For 7 crystals of space group P4/mmm, the volume per atom and density were calculated with mBEEF. The calculations were done in VASP. The table shows the results. The mean atomic mass depends only on the chemical formula. It is therefore not a calculated property.

| crystal | volume per atom (Å³) | mean atomic mass (u) | density (g/cm³) |
|---|---|---|---|
| AlRu3W2 | 13.9 | 116.31 | 13.8 |
| LuGa5Co | 16.3 | 83.22 | 8.5 |
| Ba2TaFeO6 | 13.6 | 60.74 | 7.4 |
| Al3NiAg2 | 14.4 | 59.23 | 6.8 |
| Sr2TaFeO6 | 12.8 | 50.80 | 6.6 |
| Ca2TaFeO6 | 12.3 | 41.29 | 5.6 |
| MgFeO2 | 9.6 | 28.04 | 4.9 |

Of all crystals in the table, AlRu3W2 has the highest density, at 13.8 g/cm³. MgFeO2 has the lowest density, at 4.9 g/cm³. Whenever one crystal has a larger value of mean atomic mass than another, it also has a larger value of density. This is true for all crystals here. A mean density of 6.1 g/cm³ is found for the 4 crystals that contain oxygen. The remaining crystals give a mean of 9.7 g/cm³.